## Mean nearest-neighbour distance and formation energy of crystals of three elements

Using VASP 6.6.1 at the PBEsol level, we calculated the mean nearest-neighbour distance and formation energy of 7 crystals of three elements. The values are listed below.

```
crystal  structure  mean nearest-neighbour distance (Å)  formation energy (eV/atom)
ZrSiO4      P2_1/m                                1.740                     −3.0745
Ce2InO2     I4/mmm                                2.526                     −2.4147
LuY2N3       P-3m1                                2.394                     −1.9408
MgZn2O3     Cmc2_1                                1.969                     −1.9015
ZrSiS       P4/nmm                                2.587                     −1.3430
ScInN2        Amm2                                2.245                     −0.9224
TaW3C4       Pm-3m                                2.185                     −0.0162
```

Knowing the formation energy of a crystal in this table tells us little about its mean nearest-neighbour distance. The highest formation energy here is that of TaW3C4, −0.0162 eV/atom, and the lowest is found for ZrSiO4, −3.0745 eV/atom. Averaged over the 3 crystals that contain oxygen, the formation energy is −2.4636 eV/atom. The remaining crystals average −1.0556 eV/atom.